**Table of formation energy, net spin moment per atom and volume per atom, crystals of four elements**

Below are formation energy, net spin moment per atom and volume per atom of 18 crystals of four elements. The values come from PBE+U calculations run in VASP 6.6.1.

| crystal | formation energy (eV/atom) | net moment per atom (μB) | volume per atom (Å³) |
|---|---|---|---|
| SrLu2MnF10 (I4/mmm) | −4.08 | 0.36 | 12.85 |
| RbAlFeF6 (Imma) | −3.33 | 0.00 | 14.95 |
| Rb2VOF4 (Cmcm) | −3.00 | 0.12 | 19.22 |
| Cs3Mn2FeF9 (P6_3/mmc) | −2.93 | 0.00 | 17.47 |
| NaMnCoF6 (P4_2nm) | −2.69 | 0.78 | 12.74 |
| Rb2SrV2O7 (I4/mmm) | −2.46 | 0.00 | 14.09 |
| Ba4SrMn5O15 (P4/mmm) | −2.40 | 0.67 | 12.64 |
| NaYCr3O8 (P3m1) | −2.31 | 0.46 | 11.99 |
| CaLaNi2O5 (P4/mmm) | −2.23 | 0.00 | 12.84 |
| RbCrMo2O8 (P-3) | −2.22 | 0.25 | 18.29 |
| Mn9Zn2CuO16 (C2) | −1.92 | 0.14 | 11.37 |
| GaNi2PO6 (Cmcm) | −1.91 | 0.00 | 12.44 |
| MnZnInO4 (Imma) | −1.90 | 0.00 | 12.33 |
| Mn2Zn2CrO8 (Pmn2_1) | −1.88 | 0.61 | 10.73 |
| CsMn4O5F (P-4m2) | −1.83 | 0.00 | 13.50 |
| BaGd2FeSe5 (I4/mcm) | −1.76 | 2.00 | 25.65 |
| KNa4MnO4 (Pmn2_1) | −1.66 | 0.40 | 15.21 |
| NiAgMo2O8 (C2/c) | −1.62 | 0.00 | 11.78 |

Within these crystals, net spin moment per atom says little about formation energy.